### Computed density, density of states near the Fermi level and volume per atom of crystals that contain silicon

The table lists density, density of states near the Fermi level and volume per atom for 14 crystals that contain silicon, calculated at the WC level with Quantum ESPRESSO.

```
crystal     structure  density (g/cm³)  DOS within 0.2 eV of the Fermi level (states/eV per atom)  volume per atom (Å³)
YAl2Si2         P-3m1              3.3                                                       0.33                19.781
NiSi2        fluorite              4.8                                                       0.30                13.144
CoSi2        fluorite              5.1                                                       0.34                12.560
Si3Bi           Im-3m              5.9                                                       0.54                20.591
VMoSi3Ge         Amm2              6.3                                                       0.37                13.414
VRuSi2         P4/mmm              6.9                                                       0.81                12.538
ZrRuSi2        P4/mmm              6.9                                                       0.53                14.936
WSi2         fluorite              8.0                                                       0.77                16.706
HfTiSi         P4/nmm              8.4                                                       0.80                16.815
ZrHfRu4Si4     P4/mmm              8.5                                                       0.42                15.321
HfCo2Si2       I4/mmm              9.0                                                       0.52                13.027
WSi2           I4/mmm              9.9                                                       0.09                13.471
PtSi            P2_13             12.5                                                       0.22                14.833
TaWSiC           P3m1             12.9                                                       0.60                13.071
```

The table gives no sign of a systematic relation between density of states near the Fermi level and density. The densities of states near the Fermi level span 0.09 states/eV per atom (WSi2 (I4/mmm)) to 0.81 states/eV per atom (VRuSi2).

These results do not tell whether each crystal can be prepared, and some of the structures exist only on paper.